### The elastic constant C12, estimated Vickers hardness and density of crystals that contain aluminium, as calculated

Below are the elastic constant C12, estimated Vickers hardness and density of 13 crystals that contain aluminium, all calculated with PBEsol in GPAW.

```
crystal     structure  C12 (GPa)  estimated Vickers hardness (GPa)  density (g/cm³)
AlP          wurtzite         61                               6.6              2.3
Al3P2N           P3m1         67                               7.2              2.6
Al3AsP2          P3m1         53                               6.5              2.8
Al3PN2          I-4m2         64                              10.6              2.9
Al4As3P          P3m1         53                               5.9              3.4
Al3SbAsP         P3m1         43                               5.5              3.6
Al4Sb2AsP        P3m1         43                               4.9              3.8
AlSb         wurtzite         37                               4.3              4.2
Al2BSbAs2       I-4m2         31                               6.0              4.3
AlIn2AsP2        P3m1         46                               5.1              4.4
AlGa2Sb2As       P3m1         38                               4.7              5.0
AlGa2Sb3         P3m1         34                               4.6              5.1
InAlN2           P3m1        112                              10.9              5.5
```

Looking at elastic constant C12, InAlN2 comes out highest at 112 GPa and Al2BSbAs2 lowest at 31 GPa. Broadly speaking, a crystal with a higher elastic constant C12 also has a higher estimated Vickers hardness, but the pattern is not strict. Against this, Al4Sb2AsP has a higher elastic constant C12 than Al2BSbAs2 (43 GPa against 31 GPa), while its estimated Vickers hardness is lower: 4.9 GPa against 6.0 GPa. Averaged over the 3 crystals that contain nitrogen, the elastic constant C12 comes to 81 GPa. For the rest it is 44 GPa.

One caveat: calculations like these can't show that every crystal here can be made, and some exist only on paper.